Crystals of space group P6_3/mmc: calculated band gaps

The band gaps given below for 13 crystals of space group P6_3/mmc come from calculations with PBE+D3(BJ) in CP2K. The crystal structures had been relaxed beforehand with PBEsol. The mean atomic mass is not a result of the calculations but follows directly from the formula.

| crystal | band gap (eV) | mean atomic mass (u) |
|---|---|---|
| SiO2 | 5.40 | 20 |
| GeO2 | 2.85 | 35 |
| Zn2GaInO5 | 1.27 | 44 |
| Li3N | 1.25 | 9 |
| GaCuO2 | 0.81 | 41 |
| Li3P | 0.72 | 13 |
| Li3As | 0.67 | 24 |
| Li3Sb | 0.44 | 36 |
| CdCuP | 0.00 | 69 |
| SrCuP | 0.00 | 61 |
| MgCuP | 0.00 | 40 |
| La | 0.00 | 139 |
| CaCuP | 0.00 | 45 |

There is a general tendency for the mean atomic mass to be lower where the band gap is larger. Zn2GaInO5 and Li3As run against this tendency. Although the band gap of Zn2GaInO5 is larger, 1.27 eV as against 0.67 eV, its mean atomic mass (44 u) is higher than that of Li3As (24 u). For the 4 crystals that contain oxygen, the mean band gap comes to 2.58 eV, and for the rest it comes to 0.34 eV.